For 10 crystals of space group P-1 that contain sulfur the band gap and volume per atom were computed with PBE+D3(BJ), using VASP, and the results are listed below.

```
crystal   band gap (eV)  volume per atom (Å³)
P2S3              1.710                  22.1
ReSeS             1.084                  19.0
HgSbS3            0.795                  25.6
CuH2SO5           0.630                  10.0
Sn3Se4S2          0.565                  24.6
Ge3Se2S4          0.234                  20.3
MnS2              0.227                  15.6
Sb4Te5S           0.000                  30.3
CuC2S2N2          0.000                  16.8
PtSeS             0.000                  18.6
```

In this table there is no clear relation between the band gap and the volume per atom. The largest volume per atom in the table belongs to Sb4Te5S (30.3 Å³), and the smallest to CuH2SO5 (10.0 Å³). One thing to be aware of is that PBE+D3(BJ) band gaps are usually smaller than measured band gaps.